Here are 6 crystals that contain magnesium with their electronic permittivity and band gap. The values come from r2SCAN calculations run in the unnamed plane-wave code. All structures come from an earlier relaxation with PBE. The mean atomic mass is simply taken from each formula and isn't part of the calculated results.

| crystal | structure | electronic relative permittivity | mean atomic mass (u) | band gap (eV) |
|---|---|---|---|---|
| MgZn2O3 | P-3m1 | 4.1 | 33.8 | 2.370 |
| Na4MgTe2Br2 | I4/mmm | 4.3 | 59.0 | 1.064 |
| Na4MgTe2BrCl | I4mm | 4.1 | 54.1 | 1.134 |
| Na4MgTe2Cl2 | I4/mmm | 4.0 | 49.2 | 1.287 |
| MgAl2S4 | spinel | 5.1 | 29.5 | 2.990 |
| MgIn2S4 | spinel | 5.6 | 54.6 | 2.178 |

Mean atomic mass and band gap tend to move in opposite directions here. The crystals with a higher mean atomic mass mostly show a smaller band gap. MgIn2S4 and Na4MgTe2BrCl go against this. MgIn2S4 has the higher mean atomic mass of the two (54.6 u against 54.1 u), yet its band gap is larger: 2.178 eV against 1.134 eV. Calculations like these don't tell us whether all of these crystals can actually be made. Some of them exist only on paper.